This table gives calculated values of the work function and density of states near the Fermi level for 10 films that contain oxygen. The calculations used PBE and were carried out in SIESTA 5.4.2. Prior to these calculations, the structures were relaxed with PBEsol.

| crystal | crystal structure | film | work function (eV) | DOS within 0.2 eV of the Fermi level (states/eV per atom) |
|---|---|---|---|---|
| CrO2(100) | P4_2/mnm | 6.6 Å | 5.89 | 0.40 |
| TaCrO4(010) | Cmmm | 13.1 Å | 5.10 | 0.12 |
| TaNb2WO8(010) | Cmm2 | 7.0 Å | 4.74 | 0.49 |
| CoPdO2(11-20) | R-3m | 7.0 Å | 4.48 | 0.55 |
| CaRuO3(100) | Pnma | 11.1 Å | 4.43 | 0.58 |
| Fe2O3(0001) | R-3c | 6.6 Å | 3.88 | 0.78 |
| Hf2CO(10-10) | R-3m | 5.6 Å | 3.63 | 0.47 |
| Mn2CoO3(001) | Immm | 8.9 Å | 3.37 | 0.76 |
| Ti3O5(001) | Cmcm | 14.9 Å | 3.00 | 0.50 |
| Y2CO(10-10) | R-3m | 5.0 Å | 2.71 | 0.36 |

The density of states near the Fermi level ranges from 0.12 states/eV per atom for TaCrO4(010) to 0.78 states/eV per atom for Fe2O3(0001). The values given here reveal no systematic dependence of the work function on the density of states near the Fermi level.